We consider 10 crystals that contain hydrogen. Their band gaps were calculated with CP2K at the optB88-vdW level and are listed below. The geometries entering these calculations come from an earlier relaxation with PBEsol. Unlike the other columns, the mean atomic mass is not calculated but taken from the formula.

| crystal | mean atomic mass (u) | band gap (eV) |
|---|---|---|
| LiH (rock salt) | 4.0 | 3.46 |
| Li6H5F (C2/m) | 5.5 | 4.42 |
| Li2HF (C2/m) | 8.5 | 5.39 |
| Li3HF2 (C2/c) | 10.0 | 6.62 |
| SrAlSiH (P3m1) | 35.9 | 0.73 |
| Ba2SrAl3Si3H3 (R3) | 44.2 | 0.82 |
| SrAlGeH (P3m1) | 47.1 | 0.68 |
| BaAlSiH (P3m1) | 48.4 | 0.87 |
| YZrHCl (R3m) | 54.1 | 0.00 |
| Hg2PH (R3m) | 108.3 | 0.00 |

A tendency can be seen in the table: a higher mean atomic mass mostly comes with a smaller band gap. Not every pair follows this pattern. For Li3HF2 the mean atomic mass is 10.0 u and for LiH it is 4.0 u, so Li3HF2 has the higher mean atomic mass, yet the band gap of Li3HF2, 6.62 eV, is larger than the 3.46 eV of LiH. A further exception is found when BaAlSiH is compared with SrAlSiH: BaAlSiH has the higher mean atomic mass (48.4 u against 35.9 u), yet its band gap is larger than that of SrAlSiH (0.87 eV against 0.73 eV).